**Table of Poisson's ratio, elastic constant C11 and elastic constant C33 for crystals that contain copper**

The table below lists the Poisson's ratio, elastic constant C11 and elastic constant C33 of 18 crystals that contain copper, calculated with MACE-MPA-0 in MACE.

```
crystal,Poisson's ratio,C11 (GPa),C33 (GPa)
CuRu (R-3m),0.3355,355,318.39
Co3Cu (P-6m2),0.3106,296,333.53
Cu5W (P6_322),0.3730,276,273.61
Co2NiCu (I4/mmm),0.2887,269,268.81
GaCuSn2O6 (R3),0.3480,266,197.70
Cu3Rh (R-3m),0.3184,258,261.77
TaAlCoCu (P4mm),0.3084,252,289.42
Cu5Mo (R-3c),0.3721,249,241.82
Cu3Ir (P6_3/mmc),0.3649,245,286.41
TaCo2Cu (P3m1),0.3638,228,239.52
Ba2LaVCu2O8 (P4/mmm),0.2734,223,117.16
GaCuO2 (P-6m2),0.4537,149,201.17
CuBiO3 (R-3c),0.3127,148,78.05
TiGaNiCu (P4mm),0.3764,134,181.34
BaCuRuAs2 (I-4m2),0.3076,97,81.31
CuPdSnBi (P3m1),0.3690,97,117.09
Mn2In8CuAg (P422),0.3325,76,76.18
InCuSn2 (P4/mmm),0.4484,58,60.87
```

Plotting the elastic constant C11 against the Poisson's ratio for these entries gives no recognizable trend. Split the table into the 3 crystals that contain gallium and the rest. The mean Poisson's ratio is 0.3927 for the first group and 0.3386 for the second.